Density of states near the Fermi level and lattice parameter a of crystals of space group I4/mmm

Below are density of states near the Fermi level and lattice parameter a for 16 crystals of space group I4/mmm. They come from calculations with rSCAN, carried out in VASP 6.6.1. The mean atomic masses were worked out from the formulas alone.

<table>
<tr><th>crystal</th><th>mean atomic mass (u)</th><th>DOS within 0.2 eV of the Fermi level (states/eV per atom)</th><th>a (Å)</th></tr>
<tr><td>MnAu2</td><td>149.63</td><td>0.317</td><td>3.38</td></tr>
<tr><td>BaPd2As2</td><td>100.00</td><td>0.437</td><td>4.49</td></tr>
<tr><td>SrPd2As2</td><td>90.06</td><td>0.378</td><td>4.39</td></tr>
<tr><td>BaZn2As2</td><td>83.59</td><td>0.015</td><td>4.11</td></tr>
<tr><td>BaNi2As2</td><td>80.91</td><td>0.705</td><td>4.09</td></tr>
<tr><td>ZrHf2C3</td><td>80.71</td><td>0.114</td><td>3.29</td></tr>
<tr><td>CaPd2As2</td><td>80.55</td><td>0.363</td><td>4.30</td></tr>
<tr><td>TiTa2N3</td><td>75.30</td><td>0.420</td><td>3.08</td></tr>
<tr><td>SrPd2Si2</td><td>71.33</td><td>0.534</td><td>4.31</td></tr>
<tr><td>HfNi2Si2</td><td>70.41</td><td>0.484</td><td>3.72</td></tr>
<tr><td>TaAl3</td><td>65.47</td><td>0.149</td><td>3.83</td></tr>
<tr><td>LaNi2Si2</td><td>62.49</td><td>0.736</td><td>4.10</td></tr>
<tr><td>Hf2Ti3N5</td><td>57.06</td><td>0.402</td><td>3.09</td></tr>
<tr><td>NbAl3</td><td>43.46</td><td>0.114</td><td>3.83</td></tr>
<tr><td>VAl3</td><td>32.97</td><td>0.158</td><td>3.74</td></tr>
<tr><td>TiAl3</td><td>32.20</td><td>0.411</td><td>3.82</td></tr>
</table>

Across these crystals, the lattice parameter a does not follow the density of states near the Fermi level in any obvious way. Of all entries, LaNi2Si2 shows the highest density of states near the Fermi level (0.736 states/eV per atom) and BaZn2As2 the lowest (0.015 states/eV per atom).

Down the group the density of states near the Fermi level neither rises nor falls all the way: VAl3 0.158 states/eV per atom, NbAl3 0.114 states/eV per atom, TaAl3 0.149 states/eV per atom. Averaged over the 3 crystals that contain nickel, the density of states near the Fermi level is 0.642 states/eV per atom. For the rest it is 0.293 states/eV per atom.